### Screening of crystals that contain carbon by density, density of states near the Fermi level and mean nearest-neighbour distance

This table brings together the density, density of states near the Fermi level and mean nearest-neighbour distance of 10 crystals that contain carbon. The numbers come from calculations with TM in VASP 6.6.1.

| crystal | structure | density (g/cm³) | DOS within 0.2 eV of the Fermi level (states/eV per atom) | mean nearest-neighbour distance (Å) |
|---|---|---|---|---|
| ZrV3CN3 | Amm2 | 6.38 | 0.45 | 2.038 |
| Ti4CN | Cmmm | 4.75 | 0.55 | 2.087 |
| Ti3C2 | R-3m | 4.65 | 0.52 | 2.105 |
| ZrMo3CN3 | Amm2 | 8.45 | 0.51 | 2.136 |
| ZrNb3CN3 | Amm2 | 7.87 | 0.33 | 2.180 |
| Hf2InC | R3m | 11.64 | 0.25 | 2.466 |
| Ta3VC4 | Pm-3m | 12.56 | 0.43 | 2.197 |
| Ta2C | P-31m | 15.12 | 0.36 | 2.172 |
| Ta3C2 | R-3m | 14.91 | 0.28 | 2.183 |
| Zr3C2 | R-3m | 6.39 | 0.42 | 2.282 |

At the top of the range, the density of states near the Fermi level of Ti4CN is highest, at 0.55 states/eV per atom. At the bottom sits Hf2InC, with 0.25 states/eV per atom. Sorting the table by mean nearest-neighbour distance shows that the density of states near the Fermi level mostly goes the other way, so a larger mean nearest-neighbour distance tends to go with a lower density of states near the Fermi level. An exception to this trend shows up with Ti3C2 and ZrV3CN3. Although Ti3C2 has the larger mean nearest-neighbour distance of the two (2.105 Å against 2.038 Å), its density of states near the Fermi level is higher, at 0.52 states/eV per atom against 0.45 states/eV per atom. We also see an exception in Ta3VC4 compared with ZrNb3CN3. At 2.197 Å, Ta3VC4 has a larger mean nearest-neighbour distance than ZrNb3CN3 (2.180 Å), but a higher density of states near the Fermi level (0.43 states/eV per atom against 0.33 states/eV per atom). A nearly equal mean nearest-neighbour distance, 2.197 Å for Ta3VC4 and 2.183 Å for Ta3C2, does not mean a similar density of states near the Fermi level: here it is 0.43 states/eV per atom against 0.28 states/eV per atom.